**Lattice parameter a and formation energy across crystals of space group P4/mmm**

Here are 6 crystals of space group P4/mmm. Their lattice parameter a and formation energy were calculated with PBE+D4 in VASP 6.6.1.

```
crystal    a (Å)  formation energy (eV/atom)
CuCl2     4.4888                      −0.330
InCuAgAu  4.2224                      −0.041
InCu2Ag   4.1074                       0.044
GaAuTeSe  3.9767                      −0.181
GaAgTeSe  3.9759                      −0.177
GaCuTeSe  3.8211                      −0.165
```

CuCl2 has the largest lattice parameter a (4.4888 Å), GaCuTeSe the smallest (3.8211 Å). Sorting by the lattice parameter a does not sort the formation energy in any clear way. The 3 crystals that contain selenium have a mean lattice parameter a of 3.9246 Å, the others 4.2729 Å.